For each of 7 sheets that contain antimony, we calculated the ionisation energy, band gap and electron affinity with HSE03, using VASP. The structures were not relaxed with the method used for these calculations. They come from an earlier relaxation with PBE+D3(BJ).

| crystal | form | ionisation energy (eV) | band gap (eV) | electron affinity (eV) |
|---|---|---|---|---|
| BiSbTe3 | single layer | 5.3 | 1.069 | 4.22 |
| MnBiSbTe4 | 2 layers | 4.5 | 0.642 | 3.90 |
| Bi3SbTe6 | 2 layers | 5.1 | 0.700 | 4.39 |
| Sb2S3 | single layer | 6.4 | 1.776 | 4.67 |
| Sb2Se3 | single layer | 5.5 | 1.175 | 4.28 |
| Sb2Te3 | 2 layers | 4.8 | 0.744 | 4.05 |
| BiSb7Te12 | single layer | 5.1 | 0.982 | 4.10 |

Sorting the table by electron affinity shows the ionisation energy mostly increasing along with it. Bi3SbTe6 goes against the trend when set beside BiSbTe3. Its electron affinity is larger, 4.39 eV against 4.22 eV, while its ionisation energy is lower, 5.1 eV against 5.3 eV. At the two ends of the electron affinity range stand Sb2S3, at the top with 4.67 eV, and MnBiSbTe4, at the bottom with 3.90 eV.